Each row gives one of 13 films with (100) faces, with the mean nearest-neighbour distance and surface energy calculated with PET-MAD-S 1.6 in UPET 0.3.1.

```
crystal         crystal structure    film  mean nearest-neighbour distance (Å)  surface energy (J/m²)
K2S3(100)                  Cmc2_1  11.0 Å                                 2.50                   0.29
Rb2AgPdF6(100)             I4/mmm  12.2 Å                                 2.21                   0.45
In5As4P(100)                I-4m2   8.6 Å                                 2.60                   0.59
NaFeAs(100)                P4/nmm   5.8 Å                                 2.48                   1.11
ZrTiSn2(100)               Pmn2_1   8.5 Å                                 2.84                   1.24
LaCu2Ge2(100)              I4/mmm   6.3 Å                                 2.56                   1.38
CuAu2Pt3(100)                C2/m  17.3 Å                                 2.67                   1.64
TaWO4(100)                   Cmmm  14.0 Å                                 1.97                   1.65
Cu2Pt(100)                   C2/m  11.9 Å                                 2.54                   2.03
TiNbSi4(100)                 Amm2   7.0 Å                                 2.46                   2.16
TiSi(100)                    Pnma  12.9 Å                                 2.46                   2.66
RhIr3(100)                 I4/mmm   3.8 Å                                 2.59                   2.89
Nb2C(100)                    Pnma   5.4 Å                                 2.12                   3.14
```

Of the crystals listed, Nb2C(100) has the highest surface energy, at 3.14 J/m², and K2S3(100) the lowest, at 0.29 J/m². No clear link between the surface energy and the mean nearest-neighbour distance appears in these data.